**Band gap and mean nearest-neighbour distance of crystals that contain lead: calculated values**

The table lists the band gap and mean nearest-neighbour distance of 14 crystals that contain lead, as calculated with rMS-RPBEl in VASP. No conclusion can be drawn from such calculations as to whether each of these crystals can be made, and some have been described only on paper.

| crystal | band gap (eV) | mean nearest-neighbour distance (Å) |
|---|---|---|
| TaRuPb2O6 (P4/mmm) | 0.0 | 2.14 |
| PbF2 (fluorite) | 4.7 | 2.61 |
| SiPbO3 (cubic perovskite) | 1.7 | 2.02 |
| HfPbO3 (R3m) | 3.2 | 2.12 |
| CaPb3F8 (Pm-3m) | 4.9 | 2.50 |
| SnPbO3 (R3m) | 1.2 | 2.13 |
| PbTiO3 (R3m) | 2.4 | 2.01 |
| TaFePb2O6 (P4/mmm) | 0.0 | 2.13 |
| PbZrO3 (R3m) | 3.3 | 2.12 |
| CdPbSe2 (P4/mmm) | 0.0 | 2.99 |
| SrPbO3 (cubic perovskite) | 0.0 | 2.33 |
| CaPbF4 (P4/mmm) | 4.8 | 2.48 |
| PbTiO3 (P4mm) | 2.2 | 1.99 |
| TaAlPb2O6 (P4/mmm) | 1.7 | 2.10 |

For the 3 entries that contain fluorine, the mean band gap comes to 4.8 eV. The other entries give a mean of 1.4 eV. No consistent trend of the mean nearest-neighbour distance with the band gap could be identified in the table.